**Notes on point defects in crystals that contain arsenic: distance to the site's neighbours and change in volume per atom**

The following 13 point defects in crystals that contain arsenic were calculated with MACE-MPA-0. The program was MACE. The table shows their distance to the site's neighbours and change in volume per atom.

```
crystal      crystal structure                      defect  mean distance to neighbours (Å)  change in volume (%)
CdSnAs2                  I-42d  Zn-doped, cell of 32 atoms                            2.524                 -1.38
Al4Ga2As3P3               P3m1  Zn-doped, cell of 48 atoms                            2.423                  0.32
Ca2Mg4AsN3                  Cm  Zn-doped, cell of 30 atoms                            2.472                  1.60
TaAs2                     C2/m                    4.17% Ge                            2.697                 -0.06
GaInAs2                    R3m  Cd-doped, cell of 28 atoms                            2.687                  1.49
AlAs               zinc blende                     3.7% Bi                            2.705                  0.98
Ga2AsP                      Cm                     12.5% S                            2.488                  0.12
AlIn4As2P3                 R3m  Si-doped, cell of 30 atoms                            2.572                  0.37
Al3SbAs2                  P3m1                    16.7% Se                            2.575                 -1.47
Al5Sb2As2P                  Cm  Te-doped, cell of 30 atoms                            2.720                 -0.22
Nb4AsP3                     C2                     8.33% O                            2.522                 -0.16
Al6InAs2P5                Imm2                      20% Ge                            2.536                  2.87
In2AsP                   P-4m2                    12.5% Pb                            2.739                  2.15
```

In this table, the distance to the site's neighbours and the change in volume per atom show no clear relation. In distance to the site's neighbours, Si-doped AlIn4As2P3 and Al3SbAs2 with 16.7% Se are nearly alike, at 2.572 Å and 2.575 Å. In change in volume per atom they differ clearly, at 0.37 % and -1.47 %.